# Point defects in crystals that contain germanium and their calculated distance to the site's neighbours and change in volume per atom

We calculated the distance to the site's neighbours and change in volume per atom of 18 point defects in crystals that contain germanium using r2SCAN as implemented in GPAW, and the results are collected in the following table.

| crystal | crystal structure | defect | mean distance to neighbours (Å) | change in volume (%) |
|---|---|---|---|---|
| SiGe2C | R3m | 25% S | 2.16 | 8.77 |
| SiGeSn2 | P-4m2 | 25% Sb | 2.85 | 3.74 |
| SiGe4Sn | P3m1 | Bi-doped, cell of 24 atoms | 2.78 | 3.71 |
| Ge2SiN4 | P2_1/m | In-doped, cell of 28 atoms | 2.03 | 3.47 |
| Si7Ge | Cm | 14.3% Al | 2.45 | 3.25 |
| Ge | diamond | 6.25% As | 2.53 | 1.63 |
| Si5Ge7 | Cm | 6.67% In | 2.55 | 1.52 |
| Ti2GeC | P6_3/mmc | 25% Al | 2.98 | 1.08 |
| Si7Ge2C3 | Cm | In-doped, cell of 36 atoms | 2.48 | 1.00 |
| Mg2Ge | antifluorite | In-doped, cell of 24 atoms | 2.81 | 0.96 |
| Si3Ge3Sn2 | P3m1 | 16.7% Al | 2.61 | 0.86 |
| SiGe | wurtzite | 25% As | 2.41 | 0.78 |
| SiGe7 | P3m1 | 14.3% Ga | 2.47 | 0.46 |
| SiGe3 | P3m1 | 12.5% P | 2.43 | 0.16 |
| SiGe5 | P3m1 | 10% Ga | 2.48 | 0.12 |
| Ni4Si3Ge | R3 | 25% Fe | 2.57 | -2.20 |
| Si3Ge5Sn2 | Imm2 | 20% P | 2.33 | -2.97 |
| SiGeSn | P3m1 | 12.5% B | 2.20 | -3.50 |

Among the crystals in the table, Ti2GeC with 25% Al has the largest distance to the site's neighbours (2.98 Å), whereas In-doped Ge2SiN4 has the smallest (2.03 Å). The change in volume per atom does not follow the distance to the site's neighbours in any evident way across this set. The 15 crystals that contain silicon have a mean distance to the site's neighbours of 2.45 Å, while the remaining ones average 2.77 Å.